Below are the calculated band gap and volume per atom of 7 crystals that contain aluminium. All values were obtained with r2SCAN in the unnamed code.

```
crystal      structure  band gap (eV)  volume per atom (Å³)
Al2O3           Cmc2_1           4.97                13.139
AlP          rock salt           0.00                16.074
AlAs         rock salt           0.00                18.184
Al5Co2NiIr2       P2/m           0.00                12.297
AlSb         rock salt           0.00                23.464
AlN          rock salt           5.52                 8.229
TiAl4Co           Amm2           0.00                14.263
```

The largest volume per atom in the table belongs to AlSb, at 23.464 Å³. The smallest volume per atom belongs to AlN, at 8.229 Å³. Across the table, the band gap generally falls as the volume per atom rises. The tendency does not hold for Al2O3 and Al5Co2NiIr2. Although Al2O3 has the larger volume per atom, 13.139 Å³ compared with 12.297 Å³, its band gap of 4.97 eV is larger than the 0.00 eV of Al5Co2NiIr2. Down one group of the periodic table, the series AlN 8.229 Å³, AlP 16.074 Å³, AlAs 18.184 Å³, AlSb 23.464 Å³ shows a volume per atom that rises step by step.